Calculations with PBE in FLEUR MaX-R8.1 supply the band gaps of the 8 crystals of space group P2_1/c shown below. Before these calculations, the structures were relaxed with a different method, PBEsol. Unlike the other columns, the mean atomic mass requires no calculation, being fixed by the formula.

| crystal | band gap (eV) | mean atomic mass (u) |
|---|---|---|
| ZrHfO4 | 3.783 | 56 |
| HfSiO4 | 3.192 | 45 |
| La2S2O | 2.339 | 72 |
| TiO2 | 2.240 | 27 |
| NbAlO4 | 1.714 | 31 |
| Pb2O3 | 1.157 | 92 |
| CoSb2 | 0.000 | 101 |
| TiRuO4 | 0.000 | 35 |

Within this set of crystals, the mean atomic mass shows no evident dependence on the band gap.